**A computational survey of mean nearest-neighbour distance and surface energy in films that contain manganese**

Here I report calculated mean nearest-neighbour distance and surface energy for 7 films that contain manganese. All values come from MACE-MPA-0 calculations carried out in MACE.

| crystal | crystal structure | film | mean nearest-neighbour distance (Å) | surface energy (J/m²) |
|---|---|---|---|---|
| MnAlNiSi(110) | F-43m | 4.0 Å | 2.4284 | 1.2 |
| MnSi(001) | P2_13 | 6.8 Å | 2.3565 | 2.0 |
| Mn2FeSn(100) | Ama2 | 6.4 Å | 2.6149 | 1.3 |
| Mn3Ge(0001) | P6_3/mmc | 8.2 Å | 2.5213 | 1.6 |
| MnRuP2(010) | Pmc2_1 | 18.3 Å | 2.2754 | 2.4 |
| MnMo(010) | Cmmm | 6.4 Å | 2.5843 | 2.5 |
| Mn3Ir(0001) | P6_3/mmc | 8.0 Å | 2.5365 | 2.3 |

I find the largest mean nearest-neighbour distance for Mn2FeSn(100) and the smallest for MnRuP2(010), at 2.6149 Å and 2.2754 Å respectively. Sorting the crystals by mean nearest-neighbour distance reveals no clear pattern in the surface energy.